# Calculated distance to the site's neighbours and change in volume per atom: point defects in crystals that contain sulfur

In GPAW, we ran PBE+D3(BJ) calculations on 13 point defects in crystals that contain sulfur. The table holds the resulting distance to the site's neighbours and change in volume per atom.

\begin{tabular}{lrrrr}
\hline
crystal & crystal structure & defect & mean distance to neighbours (Å) & change in volume (\%) \\
\hline
TiSn2Se4S2 & P3m1 & 25\% Nb & 2.5240 & -3.075 \\
TiSnS4 & P-3m1 & 6.25\% As & 2.5914 & -1.378 \\
Mo4TeS7 & Pm & 25\% Re & 2.4946 & -1.090 \\
W4Te3S5 & P3m1 & Ta-doped, cell of 36 atoms & 2.4624 & -0.064 \\
WMo3S8 & Cm & 4.17\% Cl & 2.4846 & 0.009 \\
TaMoSeS3 & P3m1 & 16.7\% As & 2.5608 & 0.070 \\
SnS2 & P6\_3mc & As-doped, cell of 24 atoms & 2.7417 & 0.114 \\
TiMoS4 & P-6m2 & Nb-doped, cell of 24 atoms & 2.4318 & 0.358 \\
TaMoSe3S & P3m1 & 16.7\% As, +1\% biaxial strain in the (0001) plane & 2.7176 & 0.437 \\
W2SeS3 & R3m & Sb-doped, cell of 24 atoms & 2.7360 & 1.695 \\
Al2SeS & P-6m2 & Sb-doped, −2.25\% biaxial strain in the (0001) plane, cell of 32 atoms & 2.6664 & 1.697 \\
Ga3InSe3S & P3m1 & I-doped, cell of 32 atoms & 2.8413 & 1.851 \\
WMoTe2S2 & P3m1 & 25\% Sb & 2.8214 & 3.216 \\
\hline
\end{tabular}

With 3.216 %, the change in volume per atom of WMoTe2S2 with 25% Sb is the largest in this table. The change in volume per atom of TiSn2Se4S2 with 25% Nb, -3.075 %, is the smallest. On the whole, the distance to the site's neighbours rises with the change in volume per atom: where the change in volume per atom is larger, the distance to the site's neighbours is mostly larger too.

One exception is Nb-doped TiMoS4, whose change in volume per atom of 0.358 % is larger than the -1.378 % of TiSnS4 with 6.25% As, whilst its distance to the site's neighbours, 2.4318 Å, is smaller than 2.5914 Å. Among the crystals in the table, 3 contain tin. Their mean change in volume per atom is -1.446 %, compared with 0.818 % for all others.